### Point defects in crystals that contain selenium: distance to the site's neighbours and change in volume per atom

For each of 12 point defects in crystals that contain selenium, the file records the distance to the site's neighbours and change in volume per atom as calculated with PBEsol using VASP.

| crystal | crystal structure | defect | mean distance to neighbours (Å) | change in volume (%) |
|---|---|---|---|---|
| GeSn4Te4Se | R3m | 8.33% Sb | 3.030 | -1.4 |
| MgSn2Pb3Se6 | P3m1 | 11.1% Sb | 2.914 | -0.6 |
| ZnHgSeS | P3m1 | Bi-doped, cell of 36 atoms | 2.788 | 3.5 |
| Hg8Te7Se | Pmm2 | 12.5% Al | 2.697 | -0.4 |
| Zn2TeSe | Pm | Br-doped, cell of 24 atoms | 2.683 | 0.9 |
| Se | P3_221 | 5.56% Sb, +1.6% biaxial strain in the (0001) plane | 2.657 | 0.1 |
| Cd5Se2S3 | R3m | 6.67% In | 2.593 | 1.1 |
| CdCu2SiSe4 | I-4 | Ag-doped, cell of 32 atoms | 2.564 | -0.7 |
| BeSe | wurtzite | Bi-doped, −3% biaxial strain in the (0001) plane, cell of 36 atoms | 2.397 | 1.4 |
| CaSeO4 | I4_1/a | In-doped, cell of 24 atoms | 2.364 | -1.0 |
| Mg3Zn4Se4S3 | Imm2 | 12.5% P | 2.330 | -1.0 |
| GaCuSe2 | I-42d | Ni-doped, cell of 32 atoms | 2.321 | -0.4 |

The values of change in volume per atom span from -1.4 % (GeSn4Te4Se with 8.33% Sb) up to 3.5 % (Bi-doped ZnHgSeS). The distance to the site's neighbours of a crystal here gives little indication of its change in volume per atom. The 3 crystals that contain sulfur have a mean change in volume per atom of 1.2 %. For the remaining entries the mean is -0.2 %.